# Crystals of space group P3m1 that contain silver: elastic constant C44, formation energy, elastic constant C33 and elastic constant C13

Listed below are 11 crystals of space group P3m1 that contain silver. For each, the elastic constant C44, formation energy, elastic constant C33 and elastic constant C13 were calculated with PBE, using VASP.

| crystal | C44 (GPa) | formation energy (eV/atom) | C33 (GPa) | C13 (GPa) |
|---|---|---|---|---|
| InCuAgPd | 41.94 | -0.0035 | 173.06 | 85 |
| InAgAu3 | 7.96 | -0.0713 | 112.66 | 73 |
| AlCoAg | 33.98 | 0.0605 | 199.56 | 67 |
| GaAgO2 | 12.61 | -0.9377 | 181.95 | 63 |
| TiAlAg | 28.93 | -0.0564 | 191.11 | 59 |
| In3NiAg | 30.37 | -0.0504 | 141.93 | 40 |
| LiAgF2 | 8.52 | -1.9273 | 148.62 | 36 |
| YAgSe2 | 15.16 | -1.0831 | 63.68 | 31 |
| CuAgBr2 | 5.33 | -0.3582 | 58.83 | 28 |
| InAgPCl | 12.40 | -0.3692 | 70.08 | 25 |
| LiAgCl2 | 5.54 | -1.1590 | 44.55 | 21 |

A higher elastic constant C44 tends to go with a higher formation energy. The rule does not hold for every pair. YAgSe2 and InAgAu3 form an exception. The elastic constant C44 of YAgSe2 is 15.16 GPa, against 7.96 GPa for InAgAu3. The formation energy of YAgSe2 is -1.0831 eV/atom, which is lower than the -0.0713 eV/atom of InAgAu3. The 4 crystals that contain indium have a mean formation energy of -0.1236 eV/atom. The other crystals have a mean of -0.7802 eV/atom.